The band gaps given here for 9 crystals that contain calcium are calculated values (LDA, GPAW 26.7.0). Prior to these calculations, the crystal structures were relaxed with PBE. Values of the mean atomic mass were obtained from the formula, not from the calculations.

| crystal | structure | band gap (eV) | mean atomic mass (u) |
|---|---|---|---|
| Ca3Se2S | P-6m2 | 1.81 | 51.7 |
| CaPd2Si2 | I4/mmm | 0.00 | 61.8 |
| Ca2ZrTiO6 | P4/mmm | 1.55 | 31.5 |
| BaCaCd4Sb4 | P2/m | 0.00 | 111.4 |
| Ca3SbN | Pm-3m | 0.42 | 51.2 |
| Ba2CaSbN | P4/mmm | 0.00 | 90.1 |
| SrCaZr2O6 | P4/mmm | 3.20 | 40.6 |
| Ca6BiPCl6 | P4/mmm | 1.57 | 49.5 |
| BaCaH4 | Pmn2_1 | 2.24 | 30.2 |

For most pairs of crystals in the table, the one with the higher mean atomic mass has the smaller band gap. Compared with Ca2ZrTiO6, Ca3Se2S has a higher mean atomic mass (51.7 u against 31.5 u) and nevertheless a larger band gap (1.81 eV against 1.55 eV).

Ca3Se2S and Ca3SbN have nearly the same mean atomic mass (51.7 u and 51.2 u) but clearly different values of band gap (1.81 eV and 0.42 eV). Grouping the table by whether the crystals contain antimony gives a mean band gap of 0.14 eV for those 3 crystals and 1.73 eV for the others.